### Nitrogen vacancies: defect formation energy and maximum gap near the Fermi level

The table lists the defect formation energy and maximum gap near the Fermi level of 8 nitrogen vacancies. All values were calculated with PBEsol in VASP 6.6.1.

| crystal | crystal structure | defect | defect formation energy (eV) | max. gap near the Fermi level (eV) |
|---|---|---|---|---|
| Al7GaN8 | Pm | N vacancy (site 1 of 8), cell of 31 atoms | 6.0 | 2.89 |
| ScAl4InN6 | P3m1 | N vacancy (site 5 of 6), cell of 35 atoms | 4.3 | 1.23 |
| Li12WMoN8 | P-4m2 | N vacancy (next to 6 Li and 1 Mo), cell of 43 atoms | 3.7 | 1.35 |
| Sc2Al3GaN6 | Cm | N vacancy (next to 1 Al, 1 Ga and 2 Sc), cell of 35 atoms | 3.7 | 1.35 |
| Si2GeN4 | P2_1/m | N vacancy (site 2 of 4), cell of 27 atoms | 3.6 | 0.94 |
| ScInN2 | P3m1 | N vacancy (next to 3 In and 1 Sc), −2% biaxial strain in the (0001) plane, cell of 35 atoms | 1.9 | 1.65 |
| Ga2InN3 | P3m1 | N vacancy (site 3 of 6), cell of 35 atoms | 1.4 | 0.70 |
| ZnSnN2 | R3m | N vacancy (next to 1 Sn and 3 Zn), cell of 27 atoms | 0.0 | 0.41 |

The defect formation energy generally increases with the maximum gap near the Fermi level. This holds for most, though not necessarily all, of the crystals. An example against the trend is the N vacancy in ScInN2. Its maximum gap near the Fermi level of 1.65 eV exceeds the 1.23 eV of the N vacancy in ScAl4InN6. Its defect formation energy of 1.9 eV is nonetheless lower than that of the N vacancy in ScAl4InN6, which is 4.3 eV. Of the crystals listed, 3 contain aluminium. These have a mean defect formation energy of 4.7 eV, compared with 2.1 eV for the remainder.